# Band gap, mean nearest-neighbour distance and formation energy for a set of crystals of space group C2

The table below lists band gap, mean nearest-neighbour distance and formation energy for 8 crystals of space group C2. All values were calculated at the LDA level with CP2K 2026.2.

```
crystal        band gap (eV)  mean nearest-neighbour distance (Å)  formation energy (eV/atom)
In5As3P2                0.00                                 2.56                       -0.21
SiGe2Sn3N8              1.31                                 1.83                       -0.32
CsRbLa2Si8              0.00                                 2.65                       -0.17
Zn2Sn2SbP3              0.40                                 2.41                       -0.12
V2ZnCdO7                2.27                                 1.77                       -2.19
Mg5Al3                  0.00                                 2.96                        0.06
Sn2Pb3Te3SeS            0.00                                 2.98                       -0.37
Al2Ga2GeSb2Te           0.65                                 2.51                       -0.18
```

The largest mean nearest-neighbour distance in the table belongs to Sn2Pb3Te3SeS (2.98 Å), the smallest to V2ZnCdO7 (1.77 Å). The band gap and the mean nearest-neighbour distance broadly move in opposite directions: a larger band gap usually comes with a smaller mean nearest-neighbour distance. The tendency does not hold for Al2Ga2GeSb2Te compared with Zn2Sn2SbP3. With a larger band gap (0.65 eV, against 0.40 eV for Zn2Sn2SbP3), Al2Ga2GeSb2Te has a larger mean nearest-neighbour distance, 2.51 Å against 2.41 Å.